## Mean nearest-neighbour distance and density for a set of crystals of space group R-3m

The table lists the mean nearest-neighbour distance and density of 9 crystals of space group R-3m, calculated with SevenNet-l3i5 in SevenNet. The formula alone fixes the mean atomic mass, so it is not a result of the calculations.

| crystal | mean atomic mass (u) | mean nearest-neighbour distance (Å) | density (g/cm³) |
|---|---|---|---|
| MgS2 | 29.5 | 2.271 | 2.33 |
| NaCrS2 | 34.8 | 2.542 | 3.19 |
| NiO | 37.3 | 2.112 | 6.59 |
| YCo3 | 66.4 | 2.545 | 7.59 |
| CdPbS2 | 95.9 | 2.835 | 6.69 |
| Sb | 121.8 | 2.942 | 6.30 |
| CoIr | 125.6 | 2.588 | 16.39 |
| In2AuPtGe2 | 127.8 | 2.717 | 9.56 |
| Hg6Sb3As | 164.4 | 2.882 | 8.46 |

A higher density tends to go with a higher mean atomic mass. One exception is YCo3. Its density is higher than that of Sb, 7.59 g/cm³ against 6.30 g/cm³, but its mean atomic mass is lower, 66.4 u against 121.8 u. The lower density of Sb compared with YCo3 comes from its volume per atom, 32.08 Å³ against 14.53 Å³. This more than offsets its heavier atoms. Averaged over the 3 crystals that contain sulfur, the density is 4.07 g/cm³, against 9.15 g/cm³ for the others.